# Calculated lattice parameter a, density and band gap of crystals of space group R-3m

Using Quantum ESPRESSO 7.5 at the PBEsol+U level, we calculated the lattice parameter a, density and band gap of 7 crystals of space group R-3m. The results are tabulated below.

| crystal | a (Å) | density (g/cm³) | band gap (eV) |
|---|---|---|---|
| InCuO2 | 3.302 | 6.4 | 0.7 |
| GaCuO2 | 2.981 | 6.2 | 1.3 |
| CuScO2 | 3.205 | 4.6 | 2.8 |
| ScAgO2 | 3.189 | 5.7 | 2.2 |
| LiCrO2 | 2.935 | 4.3 | 2.5 |
| ScAuO2 | 3.212 | 8.4 | 1.8 |
| LiScO2 | 3.178 | 2.8 | 3.8 |

The band gap ranges from 0.7 eV for InCuO2 to 3.8 eV for LiScO2. As a rule, though not in every case, the band gap is smaller where the density is higher. The tendency does not hold for CuScO2 and LiCrO2. The density is 4.6 g/cm³ for CuScO2 and 4.3 g/cm³ for LiCrO2, while the band gap is 2.8 eV and 2.5 eV respectively, so the band gap of CuScO2 is larger. The 4 crystals that contain scandium have a mean band gap of 2.6 eV, compared with 1.5 eV for the rest.